# Crystals that contain fluorine compared by minimum direct gap, density, formation energy and volume per atom

The table lists the minimum direct gap, density, formation energy and volume per atom of 13 crystals that contain fluorine, calculated with PBE in ABINIT 10.8.3.

```
crystal           structure  minimum direct gap (eV)  density (g/cm³)  formation energy (eV/atom)  volume per atom (Å³)
K4LiGaF8               C2/m                      4.7            2.850                     -2.7690                16.024
Mg2AsF                  R3m                      1.0            3.101                     -1.3405                19.083
CaHF           half-Heusler                      5.1            2.438                     -2.2435                13.640
K4LiAlF8               C2/m                      5.7            2.623                     -3.0259                15.478
NaF               rock salt                      6.1            2.657                     -2.6969                13.120
Pb2ClF3                 R3m                      4.1            6.426                     -2.0608                21.831
BaF2               fluorite                      6.7            4.705                     -3.8582                20.628
Ca2PF                 P-3m1                      0.6            2.367                     -1.8903                22.822
K4LiInF8               C2/m                      4.1            2.884                     -2.7125                17.688
KZnF3      cubic perovskite                      5.3            3.828                     -2.5850                14.010
CdHF           half-Heusler                      2.3            5.666                     -0.8198                12.936
NaTeH6O6F                R3                      3.6            3.048                     -1.1878                 9.866
Sr2ClF3                 R3m                      5.9            3.585                     -3.5485                20.666
```

Crystals with a higher formation energy mostly have a smaller minimum direct gap. Compare CaHF and K4LiInF8: the formation energy is -2.2435 eV/atom against -2.7125 eV/atom, the minimum direct gap 5.1 eV against 4.1 eV, so CaHF combines a higher formation energy with a minimum direct gap that is larger. The minimum direct gap is largest for BaF2 (6.7 eV) and smallest for Ca2PF (0.6 eV).